For 11 crystals of space group Pm that contain nitrogen, the formation energy and band gap listed here were obtained from calculations with PBE, carried out in Quantum ESPRESSO. The mean atomic mass is not a result of the calculations. It follows directly from the chemical formula.

```
crystal      formation energy (eV/atom)  band gap (eV)  mean atomic mass (u)
Ga3As3N8                         0.3629           0.00                    39
Ge3Sn3N8                         0.2026           0.56                    49
GaInAsN                          0.0031           0.00                    68
ScGa3In4N8                      −0.2766           0.52                    52
ZrSiGe3SnN8                     −0.2772           1.42                    41
Al3Ga3In2N8                     −0.6043           1.05                    39
Ta2Nb4C3N3                      −0.7179           0.00                    68
Nb4CN3                          −0.7688           0.00                    53
Sc3Al3In2N8                     −1.0632           1.76                    35
Sc4AlGa3N8                      −1.1347           2.66                    33
Li10PNCl4                       −1.1588           1.26                    16
```

In general, a higher mean atomic mass is accompanied by a smaller band gap, though the relation is not strict. An exception is found in Ge3Sn3N8 and Ga3As3N8. The mean atomic mass of Ge3Sn3N8 is higher (49 u against 39 u), but its band gap, at 0.56 eV, is larger than that of Ga3As3N8, at 0.00 eV.

An additional case of this kind is given by Sc3Al3In2N8 and Li10PNCl4, for which the higher mean atomic mass belongs to Sc3Al3In2N8 (35 u, compared with 16 u for Li10PNCl4), whereas the band gap of Sc3Al3In2N8 is larger (1.76 eV, compared with 1.26 eV). The 3 crystals that contain aluminium have a mean band gap of 1.82 eV, while the remaining crystals have a mean of 0.47 eV. Band gaps from PBE tend to be smaller than experimental values.